### Data set: crystals that contain zirconium and their formation energy and mean nearest-neighbour distance

Below are 13 crystals that contain zirconium. Their formation energy and mean nearest-neighbour distance were computed at the PET-OMAD-S level with UPET 0.3.1. The mean atomic masses require no calculation. They are taken from the formulas.

```
crystal                formation energy (eV/atom)  mean atomic mass (u)  mean nearest-neighbour distance (Å)
Zr3TiN4 (I4/mmm)                            −1.92                    47                                2.223
ZrHfTiN3 (P-6m2)                            −1.87                    60                                2.196
Sr2ZrHfN4 (C2/m)                            −1.52                    63                                2.336
ZrZnN2 (P3m1)                               −1.06                    46                                2.025
Zr2NbB6 (R-3m)                              −1.00                    38                                2.028
ZrHf3C4 (Pm-3m)                             −0.99                    84                                2.313
MgScZr6Si8 (C2)                             −0.87                    53                                2.571
ZrSi2 (Fddd)                                −0.66                    49                                2.660
ZrPtGe2 (Pmn2_1)                            −0.64                   108                                2.583
ZrInAu (half-Heusler)                       −0.52                   134                                2.780
Zr4ZnAg (Cmmm)                              −0.14                    90                                2.950
Zr2Ag (Cmcm)                                −0.03                    97                                2.969
ZrV2 (cubic Laves)                           0.05                    64                                2.712
```

The formation energy ranges from −1.92 eV/atom for Zr3TiN4 to 0.05 eV/atom for ZrV2. So ZrV2 has the highest value, and Zr3TiN4 has the lowest. A tendency appears when we sort by the mean nearest-neighbour distance. As the mean nearest-neighbour distance becomes larger, the formation energy mostly becomes higher. An example against the trend is Zr3TiN4 compared with ZrZnN2. With 2.223 Å against 2.025 Å, Zr3TiN4 has the larger mean nearest-neighbour distance. Its formation energy, however, is lower: −1.92 eV/atom against −1.06 eV/atom.